# Computed band gap, effective hole mass and effective electron mass of selected crystals that contain oxygen

This entry collects calculated values of the band gap, effective hole mass and effective electron mass for 14 crystals that contain oxygen. All calculations were carried out in SIESTA 5.4.2 at the PBE+U level. All structures used here were previously relaxed with r2SCAN. Calculations of this kind do not establish whether all of these crystals can be made, and some of them exist only on paper.

<table>
<tr><th>crystal</th><th>structure</th><th>band gap (eV)</th><th>hole mass (mₑ)</th><th>electron mass (mₑ)</th></tr>
<tr><td>SrTiAl2O6</td><td>P4/mmm</td><td>0.6</td><td>0.673</td><td>0.973</td></tr>
<tr><td>SrAl2SnO6</td><td>I-42m</td><td>1.0</td><td>1.187</td><td>0.324</td></tr>
<tr><td>SnSiO4</td><td>P-3m1</td><td>1.7</td><td>2.120</td><td>0.458</td></tr>
<tr><td>SrTiAl2O6</td><td>I-42m</td><td>1.7</td><td>1.040</td><td>1.492</td></tr>
<tr><td>SrZrAl2O6</td><td>P4/mmm</td><td>1.7</td><td>0.779</td><td>0.604</td></tr>
<tr><td>SrTiAl2O6</td><td>R32</td><td>1.9</td><td>1.387</td><td>1.222</td></tr>
<tr><td>CaCu2O2</td><td>I4_1/amd</td><td>2.0</td><td>0.655</td><td>0.465</td></tr>
<tr><td>SrHfAl2O6</td><td>P4/mmm</td><td>2.2</td><td>0.824</td><td>0.560</td></tr>
<tr><td>SrZrAl2O6</td><td>I-42m</td><td>2.8</td><td>0.988</td><td>1.285</td></tr>
<tr><td>SrHfAl2O6</td><td>I-42m</td><td>3.3</td><td>0.994</td><td>1.152</td></tr>
<tr><td>ZrHfTiGeO8</td><td>Pm</td><td>3.7</td><td>2.946</td><td>1.592</td></tr>
<tr><td>ZrHf2GeO8</td><td>Pmm2</td><td>3.9</td><td>2.977</td><td>0.779</td></tr>
<tr><td>HfSiO4</td><td>P-3m1</td><td>4.1</td><td>1.374</td><td>1.024</td></tr>
<tr><td>Mg2SiGeO6</td><td>R3</td><td>4.7</td><td>2.190</td><td>0.400</td></tr>
</table>

With 1.592 mₑ, ZrHfTiGeO8 shows the largest effective electron mass of the set, while SrAl2SnO6, with 0.324 mₑ, shows the smallest. No consistent relation between the band gap and the effective electron mass can be seen in these data.

In the series SrTiAl2O6 (I-42m) 1.492 mₑ, SrZrAl2O6 (I-42m) 1.285 mₑ, SrHfAl2O6 (I-42m) 1.152 mₑ, in which one element is replaced by the next member of its group, the effective electron mass decreases at every step. Averaged over the 4 crystals that contain titanium, the effective electron mass is 1.320 mₑ. For the others it is 0.705 mₑ.